Here are calculated values for 18 arsenic-doped crystals that contain phosphorus, covering change in volume per atom, gap between filled and empty levels and distance to the site's neighbours, obtained with PBE using VASP.

| crystal | crystal structure | defect | change in volume (%) | gap between filled and empty levels (eV) | mean distance to neighbours (Å) |
|---|---|---|---|---|---|
| GaInSbP | Pmm2 | As-doped, cell of 32 atoms | -1.402 | 0.00 | 2.589 |
| TlSbPF | R3m | As-doped, cell of 28 atoms | -0.724 | 0.64 | 2.427 |
| LiPSe2 | Cc | As-doped, +2.4% biaxial strain in the (100) plane, cell of 32 atoms | 0.259 | 0.00 | 2.349 |
| NbP | I4_1md | As-doped, −2% biaxial strain in the (001) plane, cell of 36 atoms | 0.369 | 0.00 | 2.568 |
| BP | I-4m2 | As-doped, +1.6% biaxial strain in the (001) plane, cell of 32 atoms | 0.518 | 1.00 | 2.068 |
| Mg3P2 | Ia-3 | As-doped, cell of 40 atoms | 0.618 | 1.55 | 2.651 |
| InP | zinc blende | As-doped, cell of 32 atoms | 0.707 | 0.37 | 2.651 |
| CdSnSbP | R3m | As-doped, cell of 28 atoms | 0.727 | 0.00 | 2.664 |
| In4SbP3 | P-43m | As-doped, cell of 32 atoms | 0.746 | 0.00 | 2.691 |
| Al2SbP | Ima2 | As-doped, cell of 32 atoms | 0.765 | 0.31 | 2.520 |
| AlGa2PN2 | Cm | As-doped, cell of 36 atoms | 0.841 | 0.00 | 2.335 |
| Al2GaBP4 | Pm | As-doped, cell of 32 atoms | 0.872 | 0.83 | 2.103 |
| Ba3Zn3P2TeO14 | P321 | As-doped, cell of 46 atoms | 1.258 | 2.72 | 1.723 |
| LiPF6 | R-3 | As-doped, +3% biaxial strain in the (0001) plane, cell of 32 atoms | 1.293 | 5.10 | 1.770 |
| GaPO4 | I-4 | As-doped, cell of 30 atoms | 1.738 | 4.12 | 1.715 |
| ScPO4 | I4_1/amd | As-doped, cell of 36 atoms | 1.978 | 4.04 | 1.703 |
| Li3PO4 | Pmn2_1 | As-doped, cell of 32 atoms | 2.282 | 4.90 | 1.722 |
| SnP2O7 | P-1 | As-doped, cell of 40 atoms | 2.611 | 1.22 | 2.280 |

The gap between filled and empty levels and the distance to the site's neighbours broadly run against each other here: where the first is larger, the second is usually smaller. This does not hold for As-doped Mg3P2 and As-doped AlGa2PN2: the gap between filled and empty levels of As-doped Mg3P2 is larger (1.55 eV compared with 0.00 eV), but its distance to the site's neighbours is larger, 2.651 Å against 2.335 Å. Splitting the table, the 5 crystals that contain oxygen come to a mean gap between filled and empty levels of 3.40 eV, and the others to 0.75 eV.